## Calculated formation energy and longitudinal speed of sound of crystals of space group I4mm that contain nitrogen

For 14 crystals of space group I4mm that contain nitrogen, we calculated the formation energy and longitudinal speed of sound with MACE-MPA-0 in MACE, and the results are collected in the table below.

| crystal | formation energy (eV/atom) | longitudinal speed of sound (km/s) |
|---|---|---|
| ZrTi5CrN7 | -1.54 | 8.289 |
| TiNb2CN2 | -1.10 | 8.187 |
| Zr2VCN2 | -1.17 | 7.954 |
| ZrNbVN3 | -1.22 | 7.587 |
| Hf2TiC2N | -1.27 | 7.080 |
| HfTiVN3 | -1.55 | 6.957 |
| HfTi2N2O | -2.03 | 6.829 |
| HfCrAlN3 | -1.07 | 6.805 |
| HfNbVN3 | -1.29 | 6.773 |
| ZrHfNbN3 | -1.53 | 6.726 |
| Hf3TiCN3 | -1.65 | 6.717 |
| ZrHfVN3 | -1.50 | 6.651 |
| ZrHfMoN3 | -1.29 | 6.648 |
| Zr2Ta3C2N3 | -1.07 | 6.356 |

No clear relation between formation energy and longitudinal speed of sound is apparent in this table. A mean formation energy of -1.52 eV/atom is found for the 6 crystals that contain titanium, and one of -1.27 eV/atom for all others.